The table lists the minimum direct gaps of 13 crystals of space group R3m, calculated with PBE0 in the unnamed code. Each structure had first been relaxed with PBE. The mean atomic mass column follows directly from each formula and was not calculated.

| crystal | mean atomic mass (u) | minimum direct gap (eV) |
|---|---|---|
| NaCNO | 16.3 | 6.8 |
| SiC | 20.0 | 5.0 |
| MgAlInO4 | 32.9 | 5.0 |
| ZnAlInO4 | 38.7 | 4.2 |
| ScInCdO4 | 48.0 | 3.3 |
| ZnAlTlO4 | 51.5 | 3.0 |
| ScZnTlO4 | 54.1 | 2.9 |
| ZnGaTlO4 | 57.6 | 2.4 |
| Zn2Cd2Te3Se | 102.2 | 1.9 |
| Ga4As3P | 66.8 | 1.9 |
| ZnInTlO4 | 64.1 | 1.8 |
| Cd3Hg2SeS4 | 94.6 | 1.5 |
| Al2Ga2SbAs3 | 67.5 | 1.1 |

The largest minimum direct gap belongs to NaCNO and the smallest minimum direct gap to Al2Ga2SbAs3. The minimum direct gap and the mean atomic mass broadly run in opposite directions: crystals with a larger minimum direct gap generally have a lower mean atomic mass. Compare Zn2Cd2Te3Se with Al2Ga2SbAs3: the minimum direct gap is 1.9 eV against 1.1 eV, so larger for Zn2Cd2Te3Se, while the mean atomic mass of Zn2Cd2Te3Se is higher, 102.2 u against 67.5 u. The minimum direct gap drops steadily down the group: ZnAlTlO4 3.0 eV, ZnGaTlO4 2.4 eV, ZnInTlO4 1.8 eV. The 3 crystals that contain gallium have a mean minimum direct gap of 1.8 eV, against 3.5 eV for the others.